Below, the defect formation energy, outward shift of the neighbours and density of states near the Fermi level are listed for 10 point defects in crystals that contain antimony. These values were obtained from calculations with PBEsol in VASP.

```json
[
  {"crystal": "AlInSbN", "crystal structure": "R3m", "defect": "In vacancy, cell of 27 atoms", "defect formation energy (eV)": 0.99, "mean outward shift of neighbours (Å)": 0.5, "DOS within 0.4 eV of the Fermi level (states/eV per atom)": 0.19},
  {"crystal": "AlGaSbP", "crystal structure": "R3m", "defect": "Sb-on-Al antisite, cell of 28 atoms", "defect formation energy (eV)": 2.00, "mean outward shift of neighbours (Å)": 0.3, "DOS within 0.4 eV of the Fermi level (states/eV per atom)": 0.12},
  {"crystal": "AlIn2Sb2P", "crystal structure": "P3m1", "defect": "In-on-Al antisite, cell of 24 atoms", "defect formation energy (eV)": -0.03, "mean outward shift of neighbours (Å)": 0.1, "DOS within 0.4 eV of the Fermi level (states/eV per atom)": 0.08},
  {"crystal": "In3Sb2As", "crystal structure": "P3m1", "defect": "Sb-on-In antisite (next to 4 Sb), cell of 24 atoms", "defect formation energy (eV)": 1.36, "mean outward shift of neighbours (Å)": 0.1, "DOS within 0.4 eV of the Fermi level (states/eV per atom)": 0.16},
  {"crystal": "Ga2InSb2As", "crystal structure": "P3m1", "defect": "As-on-Ga antisite (next to 4 Sb), cell of 24 atoms", "defect formation energy (eV)": 1.40, "mean outward shift of neighbours (Å)": 0.1, "DOS within 0.4 eV of the Fermi level (states/eV per atom)": 0.18},
  {"crystal": "LaSb", "crystal structure": "rock salt", "defect": "Sb vacancy, cell of 31 atoms", "defect formation energy (eV)": 3.05, "mean outward shift of neighbours (Å)": 0.1, "DOS within 0.4 eV of the Fermi level (states/eV per atom)": 0.33},
  {"crystal": "SrCuSb", "crystal structure": "P6_3/mmc", "defect": "Sr vacancy, cell of 23 atoms", "defect formation energy (eV)": 3.46, "mean outward shift of neighbours (Å)": 0.0, "DOS within 0.4 eV of the Fermi level (states/eV per atom)": 0.33},
  {"crystal": "Hf2GaSb3", "crystal structure": "P-4m2", "defect": "Hf vacancy, cell of 23 atoms", "defect formation energy (eV)": 3.19, "mean outward shift of neighbours (Å)": 0.0, "DOS within 0.4 eV of the Fermi level (states/eV per atom)": 0.48},
  {"crystal": "SrZn2Sb2", "crystal structure": "P-3m1", "defect": "Sr vacancy, cell of 29 atoms", "defect formation energy (eV)": 3.30, "mean outward shift of neighbours (Å)": -0.1, "DOS within 0.4 eV of the Fermi level (states/eV per atom)": 0.22},
  {"crystal": "GaInSbP", "crystal structure": "R3m", "defect": "Ga vacancy, cell of 27 atoms", "defect formation energy (eV)": 0.58, "mean outward shift of neighbours (Å)": -0.5, "DOS within 0.4 eV of the Fermi level (states/eV per atom)": 0.17}
]
```

The density of states near the Fermi level and the defect formation energy broadly rise together: the crystals with a higher density of states near the Fermi level mostly have a higher defect formation energy. Against this tendency, the In vacancy in AlInSbN has a higher density of states near the Fermi level than the Sb-on-Al antisite in AlGaSbP (0.19 states/eV per atom against 0.12 states/eV per atom) and still a lower defect formation energy (0.99 eV against 2.00 eV).

The defect energies are for neutral defects, with atoms exchanged with the pure elements.